For 6 crystals that contain oxygen, the band gaps were calculated with r2SCAN using VASP, and the results are collected below. The structures used here come from an earlier relaxation with PBE. Unlike the other columns, the mean atomic mass is not computed but simply read off from the formula.

```
crystal    structure  mean atomic mass (u)  band gap (eV)
ZrHfTi2O8       Amm2                 41.12           2.75
YScO3           P3m1                 36.37           4.05
TiWO4         P2_1/c                 49.28           0.00
CaLi4B2O6       Pnnm                 14.27           5.39
NbGaO4          Cmmm                 37.77           1.98
TiTaO4        Cmc2_1                 48.80           0.00
```

As a rule, the band gap goes down as the mean atomic mass goes up, though not in every case. ZrHfTi2O8 does not fit this tendency. Its mean atomic mass is higher than that of NbGaO4 (41.12 u against 37.77 u), yet its band gap is larger (2.75 eV against 1.98 eV). On average, the band gap comes to 0.92 eV for the 3 crystals that contain titanium and to 3.81 eV for the remaining ones.